For 12 crystals that contain magnesium, the minimum direct gaps were calculated with TPSS, using Quantum ESPRESSO. The results are given in the table below. The structures entering these calculations were taken from an earlier relaxation with PBEsol. The mean atomic masses are obtained from the formulas, not from the calculations.

```
crystal               minimum direct gap (eV)  mean atomic mass (u)
MgHF (half-Heusler)                       4.8                    15
MgO (zinc blende)                         3.8                    20
MgO (rock salt)                           5.0                    20
LiMgP (half-Heusler)                      2.7                    21
MgS (rock salt)                           4.2                    28
MgS (zinc blende)                         3.7                    28
MgZnO2 (P3m1)                             1.9                    30
MgZn4CdO6 (P3m1)                          0.5                    41
MgCdS2 (P-4m2)                            2.3                    50
MgZn6HgS8 (P3m1)                          1.3                    55
MgHfS3 (P4mm)                             1.5                    60
MgCd3S4 (Cmmm)                            0.5                    61
```

Separating the 3 crystals that contain cadmium from the rest gives a mean minimum direct gap of 1.1 eV for the former and 3.2 eV for the latter. Crystals with a larger minimum direct gap tend to have a lower mean atomic mass. The tendency does not hold for every pair. For MgHfS3, the minimum direct gap is larger than for MgZn4CdO6 (1.5 eV and 0.5 eV), but the mean atomic mass is higher (60 u and 41 u).